Calculated density and volume per atom of crystals of space group I4/mmm that contain phosphorus

For this exercise I calculated the density and volume per atom of 6 crystals of space group I4/mmm that contain phosphorus with LDA, running SIESTA, and collected the results in the table below. The formula alone fixes the mean atomic mass, so this column does not depend on the calculations.

| crystal | density (g/cm³) | mean atomic mass (u) | volume per atom (Å³) |
|---|---|---|---|
| WP2 | 10.16 | 81.9 | 13.391 |
| CsRe2P2 | 8.88 | 113.5 | 21.214 |
| SrRu2P2 | 6.80 | 70.3 | 17.177 |
| FeP | 6.03 | 43.4 | 11.963 |
| Ca4PI5 | 3.76 | 82.6 | 36.468 |
| P | 3.46 | 31.0 | 14.849 |

The largest volume per atom in the table belongs to Ca4PI5 (36.468 Å³), the smallest to FeP (11.963 Å³). I see a tendency for mean atomic mass and volume per atom to go up together, with some exceptions. Not every pair fits. The volume per atom of WP2 is smaller than that of SrRu2P2 (13.391 Å³ against 17.177 Å³), although the mean atomic mass of WP2 is higher (81.9 u against 70.3 u). Compare WP2 and Ca4PI5: almost equal in mean atomic mass, at 81.9 u and 82.6 u, yet far apart in volume per atom, at 13.391 Å³ and 36.468 Å³.